Summary of maximum shift of a host atom and outward shift of the neighbours for point defects in crystals that contain indium

This memo collects calculated maximum shift of a host atom and outward shift of the neighbours for 12 point defects in crystals that contain indium. The calculations were run with r2SCAN in VASP.

```
crystal      crystal structure                                                      defect  max. shift of a host atom (Å)  mean outward shift of neighbours (Å)
InAg3                    P-3m1         In-on-Ag antisite (next to 12 Ag), cell of 36 atoms                           0.04                                  0.03
Al2GaIn3Sb6               P3m1          In-on-Sb antisite (next to 4 Al), cell of 36 atoms                           0.08                                 -0.02
YIn3                Cu3Au type                                 Y vacancy, cell of 31 atoms                           0.11                                 -0.11
Nb12Al3In                 Pmmm                  Nb vacancy (site 4 of 5), cell of 31 atoms                           0.14                                 -0.02
Sc5InN6                  P-3m1                  Sc vacancy (site 1 of 3), cell of 35 atoms                           0.16                                  0.16
Ga3In2N5                   R3m           Ga-on-In antisite (site 2 of 2), cell of 30 atoms                           0.21                                 -0.16
AlIn5As6                    Cm           In-on-As antisite (site 5 of 6), cell of 24 atoms                           0.25                                  0.12
In2AsP                   P-4m2                          In-on-P antisite, cell of 32 atoms                           0.27                                  0.17
AlIn2N3                   P3m1                  In vacancy (site 1 of 2), cell of 23 atoms                           0.30                                  0.16
GaIn3P4                     Cm                  In vacancy (site 1 of 3), cell of 31 atoms                           0.41                                 -0.07
AlInAs2                     Cm                  As vacancy (site 1 of 6), cell of 23 atoms                           0.79                                 -0.08
AlGa2InAs4                  Pm  As vacancy (next to 2 Al, 1 Ga and 1 In), cell of 31 atoms                           1.00                                 -0.12
```

The outward shift of the neighbours ranges from -0.16 Å for the Ga-on-In antisite in Ga3In2N5 to 0.17 Å for the In-on-P antisite in In2AsP. There is no clear connection between the maximum shift of a host atom and the outward shift of the neighbours of these crystals. Splitting the table by whether the crystals contain gallium gives 4 crystals with a mean outward shift of the neighbours of -0.09 Å, and a mean of 0.05 Å for the rest.